## Computed mean nearest-neighbour distance, maximum zone-centre phonon frequency without LO shift, Debye temperature and estimated Vickers hardness of crystals of space group Cm that contain tin

The following table gives the mean nearest-neighbour distance, maximum zone-centre phonon frequency without LO shift, Debye temperature and estimated Vickers hardness for 16 crystals of space group Cm that contain tin. These values come from GFN1-xTB calculations carried out in tblite.

| crystal | mean nearest-neighbour distance (Å) | max. phonon at Γ, no LO shift (cm⁻¹) | elastic Debye temperature (K) | estimated Vickers hardness (GPa) |
|---|---|---|---|---|
| Si4SnC5 | 1.9248 | 832.8 | 788.5 | 18.39 |
| Si3Ge2SnC2 | 2.0806 | 762.8 | 452.4 | 8.44 |
| Si5Ge4SnC2 | 2.1565 | 695.5 | 408.2 | 6.79 |
| Si6Ge5Sn | 2.4421 | 465.1 | 351.2 | 5.28 |
| Si4Ge5Sn | 2.4607 | 345.0 | 339.0 | 5.38 |
| Si5Ge3Sn2 | 2.4543 | 446.8 | 336.5 | 5.28 |
| Si7Ge4Sn3 | 2.4501 | 467.2 | 328.0 | 5.05 |
| Si5GeSn2 | 2.4580 | 458.4 | 323.7 | 4.61 |
| Si5Ge5Sn2 | 2.4684 | 428.6 | 322.7 | 5.04 |
| Si5Ge8Sn3 | 2.4726 | 357.7 | 305.4 | 4.89 |
| SiGe8Sn | 2.4901 | 320.1 | 294.4 | 4.91 |
| Si3Ge4Sn3 | 2.5095 | 360.8 | 275.1 | 4.22 |
| Ge3Sn2 | 2.5114 | 263.6 | 239.9 | 3.92 |
| SiGe4Sn5 | 2.5269 | 347.1 | 227.6 | 3.49 |
| SiGe2Sn3 | 2.5271 | 363.9 | 222.1 | 3.21 |
| Si2GeSn5 | 2.6314 | 347.8 | 209.8 | 2.89 |

Values of the estimated Vickers hardness lie between 2.89 GPa, for Si2GeSn5, and 18.39 GPa, for Si4SnC5. Where the Debye temperature is higher, the estimated Vickers hardness is usually higher too. Si5GeSn2 departs from this trend. Its Debye temperature is higher than that of SiGe8Sn (323.7 K against 294.4 K), yet its estimated Vickers hardness is lower (4.61 GPa against 4.91 GPa). Crystals that contain carbon, 3 in number, have a mean estimated Vickers hardness of 11.21 GPa, whereas the others have one of 4.47 GPa.